**Calculated refractive indices at 589 nm with excitons for crystals that contain zirconium**

The numbers below are calculated, not measured. They give refractive indices at 589 nm with excitons for 8 crystals that contain zirconium, from G0W0+BSE runs in VASP 6.6.1. The structures were relaxed with r2SCAN before these calculations. The mean atomic mass only depends on the formula. It isn't one of the calculated values.

| crystal | mean atomic mass (u) | refractive index at 589 nm, with excitons |
|---|---|---|
| ZrHf3O8 (Amm2) | 63 | 2.22 |
| ZrSnS4 (I-4) | 56 | 2.45 |
| BaZrO3 (cubic perovskite) | 55 | 2.24 |
| BaSrZr2O6 (I-42m) | 50 | 2.19 |
| Sr2ZrTiO6 (P4/mmm) | 41 | 2.26 |
| ZrGeO4 (I4_1/amd) | 38 | 2.05 |
| Zr2CN4 (P-3m1) | 36 | 2.71 |
| ZrTiGe2O8 (Immm) | 34 | 2.24 |

There is no clear trend between refractive index at 589 nm with excitons and mean atomic mass in these crystals. BaZrO3 and Sr2ZrTiO6 are close in refractive index at 589 nm with excitons (2.24, 2.26) but not in mean atomic mass (55 u, 41 u). The refractive index at 589 nm with excitons ranges from 2.05 for ZrGeO4 to 2.71 for Zr2CN4.